Calculations with r2SCAN in the unnamed plane-wave code supply the mean nearest-neighbour distance and electronic permittivity of the 7 crystals of space group I4/m shown below.

```
crystal    mean nearest-neighbour distance (Å)  electronic relative permittivity
Al2Te5                                  2.7050                            10.286
Tl2TeS4                                 2.5964                             8.962
Ga2Te5                                  2.7066                            12.084
Ca2ZnWO6                                2.0247                             4.494
Ba4CaO5                                 2.5668                             3.874
Sr2ZrTiO6                               2.1071                             4.841
Sr2MgWO6                                2.0717                             4.050
```

- As a rule, the electronic permittivity and the mean nearest-neighbour distance rise together in this table, although individual crystals may depart from this.
- An exception is found in Ca2ZnWO6 and Ba4CaO5. The electronic permittivity of Ca2ZnWO6 is higher (4.494 against 3.874), but its mean nearest-neighbour distance, at 2.0247 Å, is smaller than that of Ba4CaO5, at 2.5668 Å.
- The mean nearest-neighbour distance ranges from 2.0247 Å for Ca2ZnWO6 to 2.7066 Å for Ga2Te5.